## Calculated values: ionisation energy and band gap of sheets that contain zirconium

Calculations with rev-vdW-DF2 in CP2K 2026.2 supplied the ionisation energy and band gap of the 7 sheets that contain zirconium shown in the table.

```
crystal             form  ionisation energy (eV)  band gap (eV)
ZrHf3Se8        2 layers                     5.8            0.5
ZrHf3Se6S2  single layer                     5.9            0.5
ZrS3        single layer                     6.0            1.2
ZrHf3SeS7   single layer                     6.5            1.0
ZrHfS4          2 layers                     6.6            1.1
ZrHf3S8         2 layers                     6.6            1.1
ZrHfO4      single layer                     8.2            4.5
```

A larger band gap tends to go with a higher ionisation energy, although not in every case. Take ZrS3 and ZrHfS4. The band gap of ZrS3 is larger, 1.2 eV against 1.1 eV, but its ionisation energy, 6.0 eV, is lower than that of ZrHfS4, 6.6 eV.

A mean ionisation energy of 6.1 eV applies to the 3 crystals that contain selenium, while the rest average 6.8 eV. ZrHfO4 shows the highest ionisation energy in the table (8.2 eV), while ZrHf3Se8 shows the lowest ionisation energy (5.8 eV).